The table gives calculated values for 6 films with (10-11) faces that contain platinum. It shows the surface energy and mean nearest-neighbour distance. We used MACE-MPA-0 in MACE for all of them.

| crystal | crystal structure | film | surface energy (J/m²) | mean nearest-neighbour distance (Å) |
|---|---|---|---|---|
| Pt3Ru2(10-11) | R-3m | 9.4 Å | 2.31 | 2.65 |
| FeNi2Pt2(10-11) | R-3m | 9.1 Å | 2.15 | 2.50 |
| Pt4Os(10-11) | R-3m | 7.1 Å | 1.98 | 2.67 |
| Pd2Pt3(10-11) | R-3m | 7.1 Å | 1.81 | 2.70 |
| Cu4Pt(10-11) | R-3m | 6.8 Å | 1.54 | 2.51 |
| PtAs2(10-11) | P-3m1 | 10.5 Å | 0.36 | 2.51 |

For these crystals, the mean nearest-neighbour distance does not follow the surface energy in any clear way. The mean nearest-neighbour distance is largest for Pd2Pt3(10-11), at 2.70 Å. It is smallest for FeNi2Pt2(10-11), at 2.50 Å.